The following table gathers 10 crystals that contain tungsten, together with their volume per atom and formation energy as calculated at the rev-vdW-DF2 level in VASP. The mean atomic mass is included for comparison. It follows from the formula rather than from any calculation.

<table>
<tr><th>crystal</th><th>volume per atom (Å³)</th><th>mean atomic mass (u)</th><th>formation energy (eV/atom)</th></tr>
<tr><td>Ti2VWSi8 (C222)</td><td>13.578</td><td>46.3</td><td>-0.456</td></tr>
<tr><td>Nb2WMoS8 (P-6m2)</td><td>18.545</td><td>60.2</td><td>-1.094</td></tr>
<tr><td>WSeS (P3m1)</td><td>19.189</td><td>98.3</td><td>-0.749</td></tr>
<tr><td>W3SnSeS7 (P3m1)</td><td>19.312</td><td>81.1</td><td>-0.650</td></tr>
<tr><td>WMoS6 (Amm2)</td><td>21.181</td><td>59.0</td><td>-0.291</td></tr>
<tr><td>PtWSe4 (Pmn2_1)</td><td>21.311</td><td>115.8</td><td>-0.239</td></tr>
<tr><td>WTeS (P-3m1)</td><td>21.459</td><td>114.5</td><td>-0.432</td></tr>
<tr><td>TiWTeSe3 (P-3m1)</td><td>22.415</td><td>99.4</td><td>-0.648</td></tr>
<tr><td>WMoTe3S (P-3m1)</td><td>23.379</td><td>115.8</td><td>-0.296</td></tr>
<tr><td>HfWTe3S (P3m1)</td><td>25.584</td><td>129.5</td><td>-0.570</td></tr>
</table>

- On the whole, the volume per atom rises along with the mean atomic mass: where the mean atomic mass is higher, the volume per atom is usually larger too.
- You can see an exception in WSeS and WMoS6: WSeS has the higher mean atomic mass of the two, 98.3 u compared with 59.0 u, and still its volume per atom (19.189 Å³) is smaller than that of WMoS6 (21.181 Å³).
- A further exception is PtWSe4. Its mean atomic mass of 115.8 u is higher than that of TiWTeSe3, which has 99.4 u, but its volume per atom is smaller, at 21.311 Å³ compared with 22.415 Å³.